Films that contain titanium: work function, surface energy, density of states near the Fermi level and mean nearest-neighbour distance

The following table collects the work function, surface energy, density of states near the Fermi level and mean nearest-neighbour distance for 9 films that contain titanium. Every entry comes from a calculation with r2SCAN in the unnamed code.

```
crystal,crystal structure,film,work function (eV),surface energy (J/m²),DOS within 0.2 eV of the Fermi level (states/eV per atom),mean nearest-neighbour distance (Å)
ZrTiSi4(010),Amm2,5.4 Å,4.432,2.124,0.75,2.5021
Ti4Al3(0001),P6_3/m,4.5 Å,4.372,1.877,1.47,2.7677
MgTi(110),CsCl type,7.1 Å,4.223,1.568,1.60,2.8157
TiVSi2Ge2(110),F222,10.3 Å,4.152,2.048,0.62,2.5014
Ti2MoGe2(101),P4/mbm,12.3 Å,3.998,2.195,0.59,2.5303
Ti5AlSb2(101),I4/mcm,4.6 Å,3.997,1.576,1.34,2.6945
TiCoMo(010),Ima2,5.8 Å,3.549,2.847,1.37,2.4103
TiN(001),rock salt,8.4 Å,2.653,1.548,0.50,2.0337
ZrHfTiN3(010),Imm2,8.9 Å,2.147,1.586,0.43,2.1345
```

Reading down the mean nearest-neighbour distance column, MgTi(110) has the largest value at 2.8157 Å, and TiN(001) has the smallest at 2.0337 Å. Comparing the columns, crystals with a larger mean nearest-neighbour distance mostly have a higher density of states near the Fermi level as well. Compare Ti2MoGe2(101) and TiCoMo(010). Ti2MoGe2(101) has the larger mean nearest-neighbour distance, 2.5303 Å against 2.4103 Å. But its density of states near the Fermi level, 0.59 states/eV per atom, is lower than the 1.37 states/eV per atom of TiCoMo(010).